**Crystals of two elements: mean nearest-neighbour distance and density of states near the Fermi level**

Calculations with WC in SIESTA gave the mean nearest-neighbour distance and density of states near the Fermi level of 8 crystals of two elements. The table shows the results. The mean atomic mass is set by the formula of each crystal. The calculations do not affect it.

| crystal | structure | mean nearest-neighbour distance (Å) | mean atomic mass (u) | DOS within 0.2 eV of the Fermi level (states/eV per atom) |
|---|---|---|---|---|
| InBi | NiAs type | 3.143 | 161.90 | 0.59 |
| Ti2Ni | antifluorite | 2.500 | 51.48 | 1.74 |
| ZnCu | CsCl type | 2.515 | 64.46 | 0.24 |
| V2Se5 | I4/mmm | 2.320 | 70.96 | 0.74 |
| NiRu3 | P-6m2 | 2.575 | 90.48 | 0.98 |
| FeCu | P4/mmm | 2.460 | 59.70 | 0.62 |
| SnPb | Pmma | 2.901 | 162.95 | 0.19 |
| ZrTi5 | P-6m2 | 2.842 | 55.09 | 1.02 |

There is an inverse trend between the density of states near the Fermi level and the mean atomic mass. Crystals with a higher density of states near the Fermi level mostly show a lower mean atomic mass. NiRu3 and ZnCu go against this trend. NiRu3 has the higher density of states near the Fermi level of the two, 0.98 states/eV per atom against 0.24 states/eV per atom. Yet its mean atomic mass is higher: 90.48 u against 64.46 u. The density of states near the Fermi level ranges from 0.19 states/eV per atom for SnPb to 1.74 states/eV per atom for Ti2Ni.